Computed transverse speed of sound and heat capacity at 300 K: crystals of space group Pm-3m

The table lists transverse speed of sound and heat capacity at 300 K for 15 crystals of space group Pm-3m, calculated with PET-OMAD-S in UPET.

| crystal | transverse speed of sound (km/s) | isobaric heat capacity at 300 K (J/(K·mol of atoms)) |
|---|---|---|
| CsRb3Br4 | 1.374 | 26.3 |
| SrPb3Se4 | 1.760 | 25.5 |
| Ba4Te3Se | 1.797 | 25.3 |
| CsRb3F4 | 1.805 | 25.4 |
| Ba3PbF8 | 1.820 | 24.2 |
| Sr4TeSe3 | 2.341 | 24.8 |
| Mg3PbSe4 | 2.455 | 25.3 |
| Ni3PtSi8 | 2.463 | 22.1 |
| BaSr3F8 | 2.605 | 23.6 |
| Y3TlC | 3.017 | 23.1 |
| Mg8Ge3Sn | 3.107 | 23.9 |
| Y4SbP3 | 3.187 | 23.6 |
| ScRh3B | 3.231 | 21.7 |
| YSc3S4 | 3.575 | 22.9 |
| SrB6 | 5.777 | 13.9 |

With 5.777 km/s, SrB6 tops the table in transverse speed of sound. At the bottom is CsRb3Br4, with 1.374 km/s. Crystals whose transverse speed of sound is higher tend to have a lower heat capacity at 300 K.

One case against the tendency is Y4SbP3 versus Ni3PtSi8: transverse speed of sound 3.187 km/s against 2.463 km/s, but heat capacity at 300 K 23.6 J/(K·mol of atoms) against 22.1 J/(K·mol of atoms), so the heat capacity at 300 K of Y4SbP3 is higher. Mg3PbSe4 is another exception: its transverse speed of sound is higher than that of Ba3PbF8 (2.455 km/s against 1.820 km/s), yet its heat capacity at 300 K is higher (25.3 J/(K·mol of atoms) against 24.2 J/(K·mol of atoms)).